## Crystals of space group C2/m that contain oxygen, calculated lattice parameter c and volume per atom

Listed: 10 crystals of space group C2/m that contain oxygen, with their lattice parameter c and volume per atom from r2SCAN calculations in the unnamed plane-wave code.

```
crystal    c (Å)  volume per atom (Å³)
La2ScInO6   5.78                  13.7
La2ScAlO6   5.58                  12.1
ThTi2O6     7.05                  12.9
La2ScGaO6   5.64                  12.5
Pb2SO5      7.08                  15.7
ScAlIn2O6   5.18                  11.0
Lu2ScAlO6   5.31                  11.1
In2O3       6.86                  13.2
Ga2O3       5.81                  10.5
Pb2TeO5     7.38                  17.6
```

Range of the lattice parameter c: from 5.18 Å for ScAlIn2O6 to 7.38 Å for Pb2TeO5. Crystals with a larger volume per atom mostly have a larger lattice parameter c as well. This does not hold for La2ScAlO6 and Ga2O3. The volume per atom of La2ScAlO6, 12.1 Å³, exceeds the 10.5 Å³ of Ga2O3, but the lattice parameter c of La2ScAlO6 is smaller: 5.58 Å against 5.81 Å. A further counterexample is La2ScInO6 compared with ThTi2O6. Its volume per atom is larger (13.7 Å³ against 12.9 Å³), and its lattice parameter c is nevertheless smaller (5.78 Å against 7.05 Å). The lattice parameter c rises step by step along La2ScAlO6 5.58 Å, La2ScGaO6 5.64 Å, La2ScInO6 5.78 Å, where one element is replaced by the next in its group. The 5 crystals that contain scandium have a mean lattice parameter c of 5.50 Å, the others one of 6.84 Å.